# Tungsten vacancies: defect formation energy, maximum shift of a host atom and outward shift of the neighbours

Calculated values of the defect formation energy, maximum shift of a host atom and outward shift of the neighbours for 9 tungsten vacancies are collected in the table. The calculations used PET-OMAD-S in UPET.

| crystal | crystal structure | defect | defect formation energy (eV) | max. shift of a host atom (Å) | mean outward shift of neighbours (Å) |
|---|---|---|---|---|---|
| ZrW2 | cubic Laves | W vacancy, cell of 23 atoms | 3.614 | 0.05 | -0.1 |
| W3Si4Ge2 | Fmm2 | W vacancy (next to 2 Ge and 8 Si), cell of 26 atoms | 3.171 | 0.12 | 0.0 |
| TaWMo | I4mm | W vacancy, cell of 26 atoms | 3.666 | 0.06 | 0.0 |
| W2Ge3 | I4/mmm | W vacancy, cell of 24 atoms | 1.528 | 0.09 | 0.0 |
| WSi2 | P6_222 | W vacancy, cell of 26 atoms | 1.327 | 0.11 | -0.1 |
| W4Mo3 | I4/mmm | W vacancy (next to 8 Mo), cell of 34 atoms | 3.199 | 0.03 | 0.0 |
| TiWO4 | P-42_1m | W vacancy, cell of 23 atoms | 1.269 | 0.33 | 0.2 |
| ReW3 | Pm-3n | W vacancy, cell of 31 atoms | 3.436 | 0.14 | 0.0 |
| WP | Pnma | W vacancy, cell of 31 atoms | 0.432 | 0.16 | -0.1 |

On the whole, the maximum shift of a host atom is smaller where the defect formation energy is higher. The W vacancy in ReW3 goes against this tendency. Its defect formation energy is higher than that of the W vacancy in W2Ge3 (3.436 eV against 1.528 eV), yet its maximum shift of a host atom, 0.14 Å, is larger than the 0.09 Å of the W vacancy in W2Ge3. At the top of the range of maximum shift of a host atom is the W vacancy in TiWO4 with 0.33 Å. At the bottom is the W vacancy in W4Mo3 with 0.03 Å. The defects are neutral, and their energies are for atoms exchanged with the pure elements.